Density of states near the Fermi level, Fermi velocity and formation energy of crystals of the NiAs type from calculation

This table gives the density of states near the Fermi level, Fermi velocity and formation energy of 16 crystals of the NiAs type. Every value was computed with LDA using GPAW 26.7.0.

```
crystal  DOS within 0.2 eV of the Fermi level (states/eV per atom)  mean Fermi velocity (×10⁵ m/s)  formation energy (eV/atom)
CoCu                                                          1.05                            3.10                       0.149
CrP                                                           0.59                            3.61                      −0.623
VS                                                            0.68                            3.75                      −1.170
AlRu                                                          0.69                            4.47                      −0.346
CoGe                                                          0.53                            5.20                      −0.278
CoSb                                                          0.60                            5.24                      −0.273
NbS                                                           0.64                            5.29                      −1.255
CoB                                                           0.19                            5.49                      −0.378
TaS                                                           0.59                            5.99                      −1.010
AlAs                                                          0.20                            6.80                      −0.285
InAs                                                          0.38                            8.04                      −0.024
GaSb                                                          0.56                            9.45                       0.036
GaTe                                                          0.26                            9.77                      −0.229
BS                                                            0.19                           10.71                       0.710
AuSn                                                          0.31                           11.46                      −0.231
CuSn                                                          0.32                           11.70                      −0.073
```

- Among all entries, CuSn shows the highest Fermi velocity (11.70 ×10⁵ m/s) and CoCu the lowest (3.10 ×10⁵ m/s).
- In general, a higher Fermi velocity goes with a lower density of states near the Fermi level in this table.
- For CuSn (Fermi velocity 11.70 ×10⁵ m/s, density of states near the Fermi level 0.32 states/eV per atom) and CoB (Fermi velocity 5.49 ×10⁵ m/s, density of states near the Fermi level 0.19 states/eV per atom), the tendency fails: the higher Fermi velocity belongs to CuSn, yet its density of states near the Fermi level is higher.